### Point defects in crystals that contain silicon: gap between filled and empty levels and maximum atomic spin moment

For 6 point defects in crystals that contain silicon, the table reports the gap between filled and empty levels and maximum atomic spin moment. These are calculated values: GPAW was used with HSE06@PBE throughout. The crystal structures had been relaxed with r2SCAN before these calculations were made.

| crystal | crystal structure | defect | gap between filled and empty levels (eV) | max. spin moment of an atom (μB) |
|---|---|---|---|---|
| Si5GeN8 | I-4 | Bi-doped, cell of 56 atoms | 1.149 | 0.132 |
| K3SiF7 | P4/mbm | F vacancy (3-fold site), cell of 43 atoms | 2.848 | 0.234 |
| BaSi6N8 | Imm2 | 12.5% C | 0.980 | 0.184 |
| ZnSiO3 | Imm2 | N-doped, cell of 50 atoms | 2.588 | 0.252 |
| SiO2 | P3_221 | 16.7% Sb | 1.460 | 0.203 |
| Si2GeO6 | C2 | Bi-doped, cell of 36 atoms | 1.542 | 0.204 |

The largest gap between filled and empty levels in the table belongs to the F vacancy in K3SiF7, at 2.848 eV. The smallest belongs to BaSi6N8 with 12.5% C, at 0.980 eV. The maximum atomic spin moment and the gap between filled and empty levels tend to go together in this table: a larger maximum atomic spin moment usually comes with a larger gap between filled and empty levels. BaSi6N8 with 12.5% C and Bi-doped Si5GeN8 go against this tendency. The maximum atomic spin moment of BaSi6N8 with 12.5% C (0.184 μB) is larger than that of Bi-doped Si5GeN8 (0.132 μB), yet its gap between filled and empty levels (0.980 eV) is smaller than the gap between filled and empty levels of Bi-doped Si5GeN8 (1.149 eV).